## Crystals of four elements and their elastic constant C33 and elastic constant C44

The elastic constant C33 and elastic constant C44 given here for 11 crystals of four elements are calculated values, obtained with MACE-MPA-0 in MACE 0.3.16.

| crystal | structure | C33 (GPa) | C44 (GPa) |
|---|---|---|---|
| CaGa2CdPd | P4/nmm | 81 | 24.18 |
| Li2ZrMoO6 | R3 | 202 | 55.37 |
| Mg2GaIn3O8 | R-3m | 238 | 53.10 |
| MnFe2Co2Ni | P4/mmm | 202 | 127.97 |
| Ca4BiPO | I4mm | 94 | 31.05 |
| SrTiNi2Sb2 | R3m | 91 | 35.54 |
| Ta4CoRuMo2 | R-3m | 412 | 118.79 |
| LiAlSn2O6 | R3 | 250 | 68.18 |
| ZrHfVN3 | I4mm | 413 | 88.50 |
| Ba2ScTaO6 | P4/mmm | 242 | 87.29 |
| Sc2Al2As3N | I4/mmm | 141 | 41.19 |

Values of elastic constant C44 extend from 24.18 GPa, calculated for CaGa2CdPd, up to 127.97 GPa, calculated for MnFe2Co2Ni. Crystals with a higher elastic constant C33 tend to have a higher elastic constant C44 as well. An exception is formed by LiAlSn2O6 and MnFe2Co2Ni: LiAlSn2O6 has the higher elastic constant C33 (250 GPa against 202 GPa), yet its elastic constant C44 is lower (68.18 GPa against 127.97 GPa).